Band gap and volume per atom for a set of crystals that contain silicon

So far, 8 crystals that contain silicon have been calculated with r2SCAN in VASP, and their band gap and volume per atom are listed in the table. The column of mean atomic masses follows from each formula and needs no calculation.

| crystal | structure | band gap (eV) | mean atomic mass (u) | volume per atom (Å³) |
|---|---|---|---|---|
| Si3SnC4 | P-43m | 2.049 | 31.38 | 11.6 |
| Si5Ge6Sn | Cm | 0.479 | 57.91 | 22.4 |
| Si3Sn | Pmn2_1 | 0.390 | 50.74 | 23.3 |
| Cd4Si3GeN8 | P1 | 1.843 | 44.91 | 12.2 |
| ZrWSi | P-62m | 0.000 | 101.05 | 16.8 |
| ZrSiGe2O6 | P4/mmm | 1.316 | 36.06 | 11.8 |
| Si2GeSn | P3m1 | 0.000 | 61.88 | 24.1 |
| TaSi2 | P6/mmm | 0.000 | 79.04 | 14.5 |

With some exceptions, the crystals whose band gap is larger show a lower mean atomic mass. Against this trend, Si5Ge6Sn has a larger band gap than Si3Sn (0.479 eV and 0.390 eV), but its mean atomic mass of 57.91 u is higher than the 50.74 u of Si3Sn.